The table below lists degree of spin polarisation near the Fermi level and maximum atomic spin moment for 12 crystals that contain strontium, all calculated with PBEsol in VASP.

| crystal | structure | degree of spin polarisation (%) | max. spin moment of an atom (μB) |
|---|---|---|---|
| SrMnCO2 | P4/mmm | 0.9 | 1.924 |
| Sr2ZrRuO6 | Amm2 | 8.7 | 0.510 |
| Sr2Mn2SiGe | Pmm2 | 8.9 | 3.550 |
| SrMn2P2 | P-3m1 | 14.4 | 1.813 |
| Sr2AlFeO6 | P4/mmm | 25.4 | 2.416 |
| Sr2RuS2O2 | I4/mmm | 26.2 | 1.131 |
| Sr2Fe2S2OF2 | I4/mmm | 28.2 | 2.913 |
| SrRuO3 | P4/mbm | 30.4 | 1.177 |
| Sr2TiVO6 | P4/mmm | 35.0 | 0.499 |
| Sr2ScRuO6 | C2/m | 40.7 | 1.790 |
| Sr2HfRuO6 | C2/m | 92.7 | 1.381 |
| Sr2FeWO6 | Fm-3m | 100.0 | 3.662 |

Of all the crystals listed, Sr2FeWO6 has the highest degree of spin polarisation near the Fermi level (100.0 %) and SrMnCO2 the lowest (0.9 %). There is no obvious pattern connecting maximum atomic spin moment with degree of spin polarisation near the Fermi level in the table. If we split the table, the 3 crystals that contain manganese come to 8.1 % on average for degree of spin polarisation near the Fermi level, and the remaining ones to 43.0 %.